## Crystals that contain scandium: effective hole mass, minimum direct gap and effective electron mass

We list 14 crystals that contain scandium in the table below. Each row shows the effective hole mass, minimum direct gap and effective electron mass of one crystal. These values were computed with LDA in CP2K 2026.2. Before these calculations, the structures were relaxed with another method. That method was PBE.

```
crystal    structure  hole mass (mₑ)  minimum direct gap (eV)  electron mass (mₑ)
Sc7InN8         C2/m           0.367                     0.35                0.27
YSc2GaN4      I4/mmm           0.396                     0.45                0.29
Sc5In2N7        R-3m           0.397                     1.40                0.48
YSc2In2N5        R3m           0.409                     1.64                0.54
ScPb2AsO6      Fm-3m           0.513                     2.32                0.53
Sc4AlInN6         C2           0.535                     1.66                0.40
Sc3AlGaN5        R3m           0.680                     1.45                0.39
ScAl2InN4       P3m1           0.815                     1.64                0.27
KScTi2O6        Amm2           1.689                     3.07                4.84
ScGa3O6           R3           1.820                     3.01                0.30
ScZnInO4         R3m           1.935                     1.61                0.25
LaSc2AlO6         R3           2.059                     4.14                1.00
Sc2GaInO6         R3           2.109                     2.94                0.42
Sc2Si2O7        C2/m           3.162                     4.36                1.96
```

KScTi2O6 has the largest effective electron mass in the table, at 4.84 mₑ. ScZnInO4 has the smallest, at 0.25 mₑ. The table shows a tendency. The minimum direct gap mostly grows with the effective electron mass. YSc2In2N5 and ScGa3O6 go against this tendency. The effective electron mass of YSc2In2N5 is larger, at 0.54 mₑ against 0.30 mₑ. Yet its minimum direct gap is smaller, at 1.64 eV against 3.01 eV.